# Calculated mean nearest-neighbour distance and surface energy for films that contain palladium

This table lists mean nearest-neighbour distance and surface energy for 11 films that contain palladium, all calculated with PBE in SIESTA.

| crystal | crystal structure | film | mean nearest-neighbour distance (Å) | surface energy (J/m²) |
|---|---|---|---|---|
| NiPdSi2(010) | Pmn2_1 | 5.4 Å | 2.3667 | 1.7 |
| PdSi(001) | Pnma | 9.1 Å | 2.4551 | 1.6 |
| Au2Pd(001) | I4/mmm | 5.9 Å | 2.7912 | 1.3 |
| PdPtSi2(100) | Pmn2_1 | 3.6 Å | 2.4534 | 1.3 |
| AlPd(110) | CsCl type | 8.6 Å | 2.6016 | 1.3 |
| LaPd2Ge2(100) | I4/mmm | 6.6 Å | 2.6539 | 1.3 |
| SrPd2As2(100) | I4/mmm | 6.7 Å | 2.6595 | 0.9 |
| PdF4(110) | I4_1md | 9.3 Å | 1.9146 | 0.8 |
| PdSb(10-10) | NiAs type | 7.2 Å | 2.7307 | 0.8 |
| PdF2(001) | rutile | 5.2 Å | 1.9996 | 0.6 |
| NiPdTeSe(11-20) | P3m1 | 5.9 Å | 2.5009 | 0.5 |

There's no obvious trend connecting surface energy with mean nearest-neighbour distance in these data. If you split off the 3 crystals that contain silicon, their average surface energy is 1.5 J/m², compared with 0.9 J/m² for the others.